Here we have 9 crystals that contain zirconium, and the table gives their mean nearest-neighbour distances as we calculate them with PBEsol in GPAW. One column is not a calculated result: the mean atomic mass, which we read off the formula.

```
crystal     structure  mean atomic mass (u)  mean nearest-neighbour distance (Å)
ZrHfSe4            Pc                 97.60                                 2.63
ZrHfSiGe       P2_1/m                 92.61                                 2.60
ZrGe2            Fddd                 78.83                                 2.72
ZrHfSi2Ge2       F222                 78.52                                 2.67
Zr2Al3Ga3       I-4m2                 59.07                                 2.81
Zr3MoC4          C2/m                 52.21                                 2.25
ZrC         NiAs type                 51.62                                 2.33
KBaZrNbO6       F-43m                 45.66                                 2.18
ZrMoO5           I4mm                 38.17                                 1.85
```

Mean atomic mass and mean nearest-neighbour distance tend to move together here: a higher mean atomic mass usually comes with a larger mean nearest-neighbour distance. Compare ZrHfSe4 with Zr2Al3Ga3. With 97.60 u against 59.07 u, ZrHfSe4 has the higher mean atomic mass, yet its mean nearest-neighbour distance of 2.63 Å comes out smaller than the 2.81 Å we find for Zr2Al3Ga3. Zr2Al3Ga3 has the largest mean nearest-neighbour distance in the table, 2.81 Å, and ZrMoO5 has the smallest, 1.85 Å.